Point defects in crystals that contain chlorine: maximum atomic spin moment, outward shift of the neighbours, gap between filled and empty levels and maximum shift of a host atom

The table below lists the maximum atomic spin moment, outward shift of the neighbours, gap between filled and empty levels and maximum shift of a host atom of 10 point defects in crystals that contain chlorine, all calculated with PBEsol in VASP 6.6.1.

| crystal | crystal structure | defect | max. spin moment of an atom (μB) | mean outward shift of neighbours (Å) | gap between filled and empty levels (eV) | max. shift of a host atom (Å) |
|---|---|---|---|---|---|---|
| CsNiCl3 | P6_3/mmc | Cl vacancy, cell of 29 atoms | 1.414 | 0.12 | 0.232 | 0.16 |
| NaCl | rock salt | Cl vacancy, cell of 31 atoms | 0.012 | 0.00 | 0.316 | 0.00 |
| CsCl | rock salt | Cl vacancy, cell of 31 atoms | 0.012 | 0.04 | 0.133 | 0.04 |
| Ca2AsCl | P3m1 | As vacancy, cell of 35 atoms | 0.027 | -0.02 | 0.049 | 0.16 |
| BaCSNCl | P2_1/m | C-on-N antisite, cell of 30 atoms | 0.198 | 0.05 | 0.296 | 0.23 |
| CsCdCl3 | cubic perovskite | Cs vacancy, cell of 39 atoms | 0.032 | 0.11 | 0.000 | 0.11 |
| LiCl | R-3m | Cl vacancy, +1% biaxial strain in the (111) plane, cell of 31 atoms | 0.009 | -0.02 | 1.013 | 0.02 |
| Cs3P2Cl9 | P-3m1 | P vacancy, cell of 27 atoms | 0.230 | 0.16 | 0.000 | 0.46 |
| BaCl2 | Pnma | Cl vacancy (3-fold site), cell of 23 atoms | 0.021 | 0.03 | 0.490 | 0.05 |
| Mg4AsBr3Cl2 | P-62m | Mg vacancy (next to 2 As and 3 Br), cell of 29 atoms | 0.337 | 0.08 | 0.766 | 0.21 |

- The mean outward shift of the neighbours is 0.11 Å over the 4 crystals that contain caesium and 0.02 Å over the others.
- Crystals with a larger outward shift of the neighbours tend to have a larger maximum atomic spin moment as well, though the trend is not strict.
- This does not hold for the Cl vacancy in CsCl and the As vacancy in Ca2AsCl: the outward shift of the neighbours of the Cl vacancy in CsCl is larger (0.04 Å compared with -0.02 Å), but its maximum atomic spin moment is smaller, 0.012 μB against 0.027 μB.